### Calculated formation energy, basal-plane Drude plasma energy and c-axis product of resistivity and mean free path of crystals that contain aluminium

This brief covers 18 crystals that contain aluminium. Their formation energy, basal-plane Drude plasma energy and c-axis product of resistivity and mean free path, as listed in the table, were calculated with PBE in VASP 6.6.1. The mean atomic mass requires no calculation beyond the formula and is given for reference.

```json
[
  {"crystal": "Al3Cu (P-3m1)", "formation energy (eV/atom)": -0.04, "basal-plane Drude plasma energy (eV)": 8.915, "mean atomic mass (u)": 36.12, "c-axis product of resistivity and mean free path (×10⁻¹⁶ Ω m²)": 6.879},
  {"crystal": "AlCu (P4/nmm)", "formation energy (eV/atom)": -0.08, "basal-plane Drude plasma energy (eV)": 8.722, "mean atomic mass (u)": 45.26, "c-axis product of resistivity and mean free path (×10⁻¹⁶ Ω m²)": 7.966},
  {"crystal": "Al2Cu (CdI2 type)", "formation energy (eV/atom)": -0.10, "basal-plane Drude plasma energy (eV)": 8.398, "mean atomic mass (u)": 39.17, "c-axis product of resistivity and mean free path (×10⁻¹⁶ Ω m²)": 14.997},
  {"crystal": "Al5Pt (P4/mmm)", "formation energy (eV/atom)": -0.31, "basal-plane Drude plasma energy (eV)": 8.226, "mean atomic mass (u)": 55.00, "c-axis product of resistivity and mean free path (×10⁻¹⁶ Ω m²)": 13.556},
  {"crystal": "Al3CoAg (R3m)", "formation energy (eV/atom)": 0.03, "basal-plane Drude plasma energy (eV)": 6.169, "mean atomic mass (u)": 49.55, "c-axis product of resistivity and mean free path (×10⁻¹⁶ Ω m²)": 9.459},
  {"crystal": "Al3Co (P-3m1)", "formation energy (eV/atom)": -0.15, "basal-plane Drude plasma energy (eV)": 5.927, "mean atomic mass (u)": 34.97, "c-axis product of resistivity and mean free path (×10⁻¹⁶ Ω m²)": 9.327},
  {"crystal": "TaAlCoNi (P4mm)", "formation energy (eV/atom)": -0.42, "basal-plane Drude plasma energy (eV)": 5.167, "mean atomic mass (u)": 81.39, "c-axis product of resistivity and mean free path (×10⁻¹⁶ Ω m²)": 19.042},
  {"crystal": "Al2CuRu3 (P-3m1)", "formation energy (eV/atom)": -0.27, "basal-plane Drude plasma energy (eV)": 4.923, "mean atomic mass (u)": 70.12, "c-axis product of resistivity and mean free path (×10⁻¹⁶ Ω m²)": 9.466},
  {"crystal": "TaAl (P4/mmm)", "formation energy (eV/atom)": -0.23, "basal-plane Drude plasma energy (eV)": 4.698, "mean atomic mass (u)": 103.97, "c-axis product of resistivity and mean free path (×10⁻¹⁶ Ω m²)": 9.294},
  {"crystal": "TiAl2W (P4/mmm)", "formation energy (eV/atom)": -0.15, "basal-plane Drude plasma energy (eV)": 4.669, "mean atomic mass (u)": 71.42, "c-axis product of resistivity and mean free path (×10⁻¹⁶ Ω m²)": 10.274},
  {"crystal": "TiAl5 (P-62m)", "formation energy (eV/atom)": -0.07, "basal-plane Drude plasma energy (eV)": 4.626, "mean atomic mass (u)": 30.46, "c-axis product of resistivity and mean free path (×10⁻¹⁶ Ω m²)": 8.027},
  {"crystal": "AlCoCuPt (P4mm)", "formation energy (eV/atom)": -0.25, "basal-plane Drude plasma energy (eV)": 4.603, "mean atomic mass (u)": 86.14, "c-axis product of resistivity and mean free path (×10⁻¹⁶ Ω m²)": 20.031},
  {"crystal": "Al2CoNi2 (I4/mmm)", "formation energy (eV/atom)": -0.51, "basal-plane Drude plasma energy (eV)": 4.531, "mean atomic mass (u)": 46.06, "c-axis product of resistivity and mean free path (×10⁻¹⁶ Ω m²)": 13.299},
  {"crystal": "Ti2AlRh (P4/mmm)", "formation energy (eV/atom)": -0.52, "basal-plane Drude plasma energy (eV)": 4.525, "mean atomic mass (u)": 56.41, "c-axis product of resistivity and mean free path (×10⁻¹⁶ Ω m²)": 11.760},
  {"crystal": "BaAl4 (I4/mmm)", "formation energy (eV/atom)": -0.24, "basal-plane Drude plasma energy (eV)": 4.420, "mean atomic mass (u)": 49.05, "c-axis product of resistivity and mean free path (×10⁻¹⁶ Ω m²)": 62.073},
  {"crystal": "TiAlCoCu (P4mm)", "formation energy (eV/atom)": -0.36, "basal-plane Drude plasma energy (eV)": 4.314, "mean atomic mass (u)": 49.33, "c-axis product of resistivity and mean free path (×10⁻¹⁶ Ω m²)": 16.559},
  {"crystal": "LaAl2Ga2 (P-3m1)", "formation energy (eV/atom)": -0.34, "basal-plane Drude plasma energy (eV)": 4.231, "mean atomic mass (u)": 66.46, "c-axis product of resistivity and mean free path (×10⁻¹⁶ Ω m²)": 15.166},
  {"crystal": "TiAlN (I-4m2)", "formation energy (eV/atom)": -0.76, "basal-plane Drude plasma energy (eV)": 3.370, "mean atomic mass (u)": 29.62, "c-axis product of resistivity and mean free path (×10⁻¹⁶ Ω m²)": 27.174}
]
```

Crystals with a larger c-axis product of resistivity and mean free path tend to have a lower formation energy. The tendency does not hold for BaAl4 compared with Ti2AlRh. Although the c-axis product of resistivity and mean free path of BaAl4 is larger, 62.073 ×10⁻¹⁶ Ω m² as opposed to 11.760 ×10⁻¹⁶ Ω m², its formation energy of −0.24 eV/atom is higher than the −0.52 eV/atom of Ti2AlRh.